Below you'll find the lattice parameter a and density of 7 crystals of space group P6_3/mmc that contain arsenic. Everything was calculated in Quantum ESPRESSO 7.5 at the LDA level. The mean atomic mass follows directly from the chemical formula, so no calculation was needed for it.

\begin{tabular}{lrrr}
\hline
crystal & a (Å) & density (g/cm³) & mean atomic mass (u) \\
\hline
MoAs & 3.30 & 9.1 & 85.4 \\
SrIrAs & 4.14 & 8.9 & 118.3 \\
SrPtAs & 4.21 & 8.8 & 119.2 \\
SrRhAs & 4.13 & 6.7 & 88.5 \\
Li2CuAs & 4.07 & 4.5 & 38.1 \\
BAs & 3.35 & 4.0 & 42.9 \\
NaBeAs & 3.76 & 3.3 & 35.6 \\
\hline
\end{tabular}

The range of lattice parameter a runs from 3.30 Å for MoAs up to 4.21 Å for SrPtAs. In most cases, a crystal with a larger lattice parameter a also has a higher mean atomic mass. It doesn't hold for Li2CuAs compared with MoAs. Its lattice parameter a is larger (4.07 Å against 3.30 Å), yet its mean atomic mass, at 38.1 u, is lower than that of MoAs, at 85.4 u. Of the crystals listed, 3 contain strontium. Their lattice parameter a averages 4.16 Å, against 3.62 Å for the remaining ones.